## Maximum atomic spin moments in a set of crystals that contain niobium

Below are maximum atomic spin moments for 12 crystals that contain niobium. They come from calculations with PBEsol, carried out in Quantum ESPRESSO. The crystal structures had been relaxed with PBE before these calculations. The mean atomic mass column comes from the formulas, not from the calculations. The calculations do not establish that each of these crystals can be made. Some of them are, for now, only on paper.

<table>
<tr><th>crystal</th><th>structure</th><th>mean atomic mass (u)</th><th>max. spin moment of an atom (μB)</th></tr>
<tr><td>NbFePb2O6</td><td>Pmm2</td><td>65.9</td><td>3.537</td></tr>
<tr><td>Ba2NbFeO6</td><td>Amm2</td><td>51.9</td><td>3.400</td></tr>
<tr><td>Ca2NbFeO6</td><td>P4/mmm</td><td>32.5</td><td>2.770</td></tr>
<tr><td>Hf2TiNbO8</td><td>P-4m2</td><td>52.1</td><td>0.002</td></tr>
<tr><td>NbVCrN3</td><td>P-6</td><td>39.6</td><td>1.132</td></tr>
<tr><td>TaNb2VO8</td><td>Cmmm</td><td>45.5</td><td>1.577</td></tr>
<tr><td>TaNbCr2O8</td><td>C222</td><td>42.2</td><td>2.387</td></tr>
<tr><td>NbVO4</td><td>P-4m2</td><td>34.6</td><td>1.403</td></tr>
<tr><td>NbVCrN3</td><td>P-62m</td><td>39.6</td><td>0.844</td></tr>
<tr><td>TaNbCo4</td><td>F-43m</td><td>84.9</td><td>0.297</td></tr>
<tr><td>TaNb2VSe8</td><td>Cmmm</td><td>87.5</td><td>1.247</td></tr>
<tr><td>NbAlCoNi</td><td>P4mm</td><td>59.4</td><td>0.000</td></tr>
</table>

Knowing the mean atomic mass of a crystal here says little about its maximum atomic spin moment. The maximum atomic spin moment is largest for NbFePb2O6, with 3.537 μB, and smallest for NbAlCoNi, with 0.000 μB.